The table below lists the minimum direct gap and mean nearest-neighbour distance of 14 crystals that contain lithium, which we calculate with rSCAN in VASP 6.6.1. The mean atomic mass is not a calculated result. It follows from the formula.

| crystal | structure | minimum direct gap (eV) | mean nearest-neighbour distance (Å) | mean atomic mass (u) |
|---|---|---|---|---|
| LiHF2 | R-3m | 9.4 | 1.35 | 11 |
| Li2MgC2O6 | R-3 | 5.9 | 1.48 | 14 |
| LiNbO3 | P4mm | 3.0 | 1.94 | 30 |
| LiCoO2 | P6_3mc | 1.9 | 1.95 | 24 |
| LiAlO2 | R-3m | 7.7 | 1.95 | 16 |
| LiCoO2 | R-3m | 1.9 | 1.96 | 24 |
| LiTa2AgO6 | Cmmm | 1.9 | 2.08 | 57 |
| Li5NCl2 | R-3m | 2.6 | 2.18 | 15 |
| Li3As | P6_3/mmc | 2.3 | 2.54 | 24 |
| LiMgP | half-Heusler | 3.1 | 2.59 | 21 |
| LiCdP | half-Heusler | 1.1 | 2.64 | 50 |
| LiGaTe2 | I-42d | 2.1 | 2.67 | 83 |
| LiTlCl3 | Fm-3m | 1.7 | 2.89 | 64 |
| LiSbTe2 | R-3m | 1.0 | 3.05 | 96 |

At the top of the range for minimum direct gap stands LiHF2 with 9.4 eV. At the bottom stands LiSbTe2 with 1.0 eV. Most crystals that have a larger minimum direct gap show a lower mean atomic mass.

The tendency does not hold for LiGaTe2 and LiCdP. With 2.1 eV against 1.1 eV, LiGaTe2 has the larger minimum direct gap, yet its mean atomic mass (83 u) is higher than that of LiCdP (50 u). We see the same break for LiNbO3 compared with LiCoO2 (P6_3mc). The minimum direct gap of LiNbO3 is larger, at 3.0 eV against 1.9 eV for LiCoO2 (P6_3mc), while its mean atomic mass is higher, at 30 u against 24 u.